**Listing of band gap and effective electron mass for crystals that contain germanium**

Runs with TASK in VASP give the band gap and effective electron mass of 8 crystals that contain germanium shown below. All structures were relaxed with r2SCAN before these calculations.

```
crystal          structure  band gap (eV)  electron mass (mₑ)
Li4SiGeS6               P1          3.610               1.568
Ge2PN3                P2_1          1.446               0.568
BaSrGe        half-Heusler          0.826               0.921
ZrHf2GeO8             C2/m          3.836               0.682
Cu4SiGeS6               P1          1.111               0.360
Cd2SiGeAs2P2            C2          1.608               0.228
Cd2SiGeAs4             I-4          1.114               0.078
Ag4SiGeS6               P1          1.863               0.312
```

The band gap ranges from 0.826 eV for BaSrGe to 3.836 eV for ZrHf2GeO8. The effective electron mass and the band gap show no clear relation here.